**Maximum zone-centre phonon frequency without LO shift, bulk modulus and volume per atom, crystals that contain silicon**

Listed here are 8 crystals that contain silicon and their maximum zone-centre phonon frequency without LO shift, bulk modulus and volume per atom, each value calculated by SIESTA 5.4.2 with AM05.

| crystal | structure | max. phonon at Γ, no LO shift (cm⁻¹) | bulk modulus (GPa) | volume per atom (Å³) |
|---|---|---|---|---|
| TiSiO4 | Cmmm | 853.24 | 253.4 | 9.166 |
| CoSi | P2_13 | 454.63 | 250.5 | 10.528 |
| RuSi | P2_13 | 451.77 | 239.6 | 12.866 |
| TiSiO4 | I-4m2 | 802.68 | 209.9 | 10.112 |
| TaNiSi | half-Heusler | 318.71 | 207.3 | 14.665 |
| VCoSi | half-Heusler | 382.05 | 204.1 | 12.886 |
| Mg2TiSiO6 | Cm | 975.10 | 112.1 | 10.986 |
| Mg2Si | antifluorite | 284.94 | 58.1 | 21.414 |

A higher bulk modulus generally goes with a smaller volume per atom here, though not in every case. One exception: the bulk modulus of TaNiSi is higher than that of Mg2TiSiO6, 207.3 GPa against 112.1 GPa, yet its volume per atom, 14.665 Å³, is larger than 10.986 Å³. The bulk modulus of TiSiO4 (Cmmm), 253.4 GPa, is the highest in the table. That of Mg2Si, 58.1 GPa, is the lowest.